## Crystals of four elements: mean nearest-neighbour distances

The values of mean nearest-neighbour distances in this table are calculated, not measured. They come from PBEsol runs in VASP for 17 crystals of four elements. The mean atomic mass is given for reference. It follows from the formula alone.

```
crystal      structure  mean atomic mass (u)  mean nearest-neighbour distance (Å)
Na2Mg2CS          Pmm2                  23.1                                 2.43
Mg6TeSO12          R-3                  24.9                                 1.86
Sc2TiAlO6       P4/mmm                  26.1                                 1.99
Sc3InSi4O14         C2                  26.6                                 1.72
Sr2ZrTiO6        Fm-3m                  41.0                                 2.14
KGdSn2O6        P4/mmm                  53.0                                 2.17
Na2In2SeS3          Cm                  56.3                                 2.70
InB5Sb4N2         P3m1                  57.0                                 1.98
Si3Ge2PbC2        P3m1                  57.6                                 2.18
TaNb3CN3          P3m1                  64.2                                 1.99
NiRu5Si3Ge3       Imm2                  72.2                                 2.53
Ni2PtSi2Ge        Pmm2                  73.5                                 2.32
MgGaSe2I          P2/m                  75.8                                 2.62
Sc3Ir2RuP3        Amm2                  79.3                                 2.50
CdPb2Se2S         Immm                 119.5                                 2.82
MgSn2PbTe4        Cmmm                 122.4                                 3.06
GeBiAsTe4        I-4m2                 123.8                                 2.93
```

Of all entries, MgSn2PbTe4 shows the largest mean nearest-neighbour distance (3.06 Å). The smallest mean nearest-neighbour distance belongs to Sc3InSi4O14 (1.72 Å). A higher mean atomic mass usually goes with a larger mean nearest-neighbour distance here. This is a tendency, not a strict rule. InB5Sb4N2 and Na2Mg2CS do not fit the tendency. The mean atomic mass is 57.0 u for InB5Sb4N2 and 23.1 u for Na2Mg2CS. The mean nearest-neighbour distance is 1.98 Å for InB5Sb4N2 and 2.43 Å for Na2Mg2CS, so the mean nearest-neighbour distance of InB5Sb4N2 is smaller. The mean atomic mass hardly separates Na2In2SeS3 (56.3 u) from InB5Sb4N2 (57.0 u). The mean nearest-neighbour distance does, with 2.70 Å against 1.98 Å.